This table contains maximum gap near the Fermi level and distance to the site's neighbours of 15 point defects in crystals that contain tin, computed at the r2SCAN level with VASP 6.6.1.

```
crystal	crystal structure	defect	max. gap near the Fermi level (eV)	mean distance to neighbours (Å)
Ge2SnTe3	Cm	Bi-doped, cell of 24 atoms	0.42	3.21
SnPb2Se3	P-3m1	Te-doped, cell of 24 atoms	0.24	3.18
SnSbPS6	R3	Pb-doped, cell of 36 atoms	0.55	2.88
Si3Sn	P-4m2	10% Bi	0.22	2.67
Si4Ge3Sn	Cm	Sb-doped, cell of 32 atoms	0.46	2.61
Si3Ge4Sn3	Cm	Al-doped, cell of 30 atoms	0.27	2.58
GeSnSe3S	–	25% Al, sheet	0.54	2.55
Zn2Sn3O8	P6_3mc	P-doped, cell of 26 atoms	0.33	2.51
BaSnO3	I4/mcm	Cl-doped, cell of 30 atoms	0.98	2.44
SnC	zinc blende	Bi-doped, cell of 32 atoms	0.45	2.35
Cs2SnCl6	Fm-3m	Cr-doped, cell of 36 atoms	2.75	2.31
Ba2TiSnO6	Fm-3m	4.17% P	1.55	2.30
Li2WSnO6	R3	Cd-doped, cell of 40 atoms	3.11	2.15
Si2SnN4	Pm	Sb-doped, cell of 28 atoms	0.64	2.03
Hf2GeSnO8	Immm	Ta-doped, cell of 36 atoms	2.54	2.01
```

- The largest maximum gap near the Fermi level in the table is found for Cd-doped Li2WSnO6 (3.11 eV), the smallest for Si3Sn with 10% Bi (0.22 eV).
- Where the maximum gap near the Fermi level is larger, the distance to the site's neighbours is usually smaller.
- One exception is given by Pb-doped SnSbPS6 and P-doped Zn2Sn3O8, with values of maximum gap near the Fermi level of 0.55 eV and 0.33 eV and values of distance to the site's neighbours of 2.88 Å and 2.51 Å. Here the crystal with the larger maximum gap near the Fermi level, Pb-doped SnSbPS6, has the larger distance to the site's neighbours.
- A second departure is seen between Bi-doped Ge2SnTe3 and Si3Sn with 10% Bi. The maximum gap near the Fermi level is larger for Bi-doped Ge2SnTe3 (0.42 eV) than for Si3Sn with 10% Bi (0.22 eV), whereas the distance to the site's neighbours is larger for Bi-doped Ge2SnTe3 (3.21 Å) than for Si3Sn with 10% Bi (2.67 Å).
- The 5 crystals that contain oxygen have a mean maximum gap near the Fermi level of 1.70 eV, against 0.65 eV for the remaining crystals.